### Band gap, electron affinity and ionisation energy calculated for films that contain nitrogen

Calculated values of the band gap, electron affinity and ionisation energy are reported for 13 films that contain nitrogen. SIESTA was used throughout, with PW91 as the method. All calculations were performed on geometries previously relaxed with PBEsol.

```
crystal,crystal structure,film,band gap (eV),electron affinity (eV),ionisation energy (eV)
BN(10-10),wurtzite,6.6 Å,4.409,1.391,5.800
YSc4N5(110),I4/mmm,4.6 Å,0.275,2.485,2.760
YSc2InN4(100),I-4m2,11.6 Å,1.000,2.499,3.498
AlN(110),–,"11 Å, Al at the surface",2.631,2.949,5.580
Ga2AsN(11-20),P3m1,3.6 Å,2.064,3.167,5.232
MgGeN2(100),Pna2_1,11.0 Å,1.391,3.226,4.618
Al2PN(11-20),P3m1,6.9 Å,1.585,3.636,5.221
Si4PN3O2(110),–,"9 Å, P at the surface",1.860,3.843,5.703
Si4SbN3O2(110),–,"9 Å, Sb at the surface",0.680,4.143,4.822
AlIn2N3(100),Cmc2_1,5.1 Å,0.444,4.240,4.684
AlGa2P2N(100),Imm2,7.2 Å,0.477,4.481,4.958
Si4AsN3O2(110),–,"9 Å, As at the surface",0.872,4.580,5.452
Al5B2N7(110),–,"11 Å, B at the surface",1.241,5.249,6.489
```

Crystals with a larger band gap tend to have a higher ionisation energy as well. This tendency does not hold for Ga2AsN(11-20) and Al5B2N7(110). Although Ga2AsN(11-20) has the larger band gap of the two (2.064 eV against 1.241 eV), its ionisation energy, 5.232 eV, is lower than that of Al5B2N7(110), 6.489 eV. A further exception is found for YSc2InN4(100) and AlGa2P2N(100). Although the band gap of YSc2InN4(100) is larger (1.000 eV against 0.477 eV), its ionisation energy is lower (3.498 eV against 4.958 eV). Among the crystals considered, Al5B2N7(110) has the highest ionisation energy, at 6.489 eV, while the lowest ionisation energy, 2.760 eV, is obtained for YSc4N5(110).